Table: elastic constant C44 and bulk modulus for crystals that contain gallium

Here are the calculated elastic constant C44 and bulk modulus for 14 crystals that contain gallium, obtained with LDA in VASP 6.6.1. Unlike the other columns, the mean atomic mass follows directly from the formula.

| crystal | structure | C44 (GPa) | bulk modulus (GPa) | mean atomic mass (u) |
|---|---|---|---|---|
| GaAlSb2 | P3m1 | 24.32 | 55.67 | 85 |
| Al3GaSb4 | P-4m2 | 38.66 | 56.24 | 80 |
| Ga3SbAs2 | P3m1 | 34.92 | 66.06 | 80 |
| Ga2InAs2P | P3m1 | 34.39 | 71.08 | 73 |
| GaBSb2 | P3m1 | 38.40 | 74.08 | 81 |
| AlGa2As3 | P3m1 | 38.76 | 74.98 | 65 |
| Ga3AsP2 | P3m1 | 46.31 | 84.59 | 58 |
| GaBP2 | R3m | 76.51 | 116.87 | 36 |
| GaBiO3 | R3c | 53.25 | 140.53 | 65 |
| BaGaO2F | P4/mmm | 87.73 | 152.29 | 52 |
| ScGa2N3 | P3m1 | 33.70 | 179.25 | 38 |
| GaInO3 | R3c | 73.67 | 192.69 | 47 |
| GaN | zinc blende | 161.53 | 202.04 | 42 |
| Al5GaN6 | P31m | 110.04 | 209.80 | 24 |

GaN has the highest elastic constant C44 in the table (161.53 GPa). The lowest elastic constant C44 belongs to GaAlSb2 (24.32 GPa). Crystals with a higher bulk modulus mostly have a higher elastic constant C44 as well, though not without exceptions. ScGa2N3 and AlGa2As3 go against this. The bulk modulus of ScGa2N3 is higher (179.25 GPa against 74.98 GPa), but its elastic constant C44 is lower (33.70 GPa against 38.76 GPa). Of the crystals, 3 contain nitrogen. Their mean elastic constant C44 is 101.76 GPa, that of the others 49.72 GPa.